### Calculated values of surface energy and mean nearest-neighbour distance for films with (10-10) faces that contain carbon

The table below lists the surface energy and mean nearest-neighbour distance of 11 films with (10-10) faces that contain carbon. All values were calculated with SevenNet-0 in SevenNet 0.13.0.

\begin{tabular}{lrrrr}
\hline
crystal & crystal structure & film & surface energy (J/m²) & mean nearest-neighbour distance (Å) \\
\hline
Hf2CN(10-10) & P-3m1 & 8.2 Å & 2.016 & 2.25 \\
ZrHf2C3(10-10) & P-3m1 & 8.6 Å & 3.629 & 2.23 \\
TaNbC2(10-10) & P-3m1 & 10.8 Å & 2.086 & 2.22 \\
Ta2C(10-10) & CdI2 type & 8.0 Å & 3.146 & 2.16 \\
Zr2CO(10-10) & R-3m & 5.7 Å & 2.096 & 2.14 \\
ZrTaC2(10-10) & R-3m & 4.6 Å & 3.501 & 2.12 \\
MoC(10-10) & NiAs type & 5.0 Å & 2.071 & 2.11 \\
Hf2CO(10-10) & R-3m & 4.7 Å & 1.816 & 2.11 \\
TiMoC2(10-10) & R-3m & 3.5 Å & 2.351 & 2.04 \\
Si2GeC(10-10) & P6\_3mc & 11.8 Å & 0.403 & 2.02 \\
Ti3CN2(10-10) & P-3m1 & 7.9 Å & 2.761 & 2.00 \\
\hline
\end{tabular}

Among these crystals, ZrHf2C3(10-10) reaches the highest surface energy. The crystal with the lowest surface energy is Si2GeC(10-10). In these data, the mean nearest-neighbour distance and the surface energy appear unrelated.

With a mean nearest-neighbour distance of 2.23 Å, ZrHf2C3(10-10) is close to TaNbC2(10-10) at 2.22 Å. Its surface energy of 3.629 J/m², however, lies well apart from the 2.086 J/m² of TaNbC2(10-10). A mean surface energy of 3.075 J/m² holds for the 3 crystals that contain zirconium. The rest have a mean of 2.081 J/m².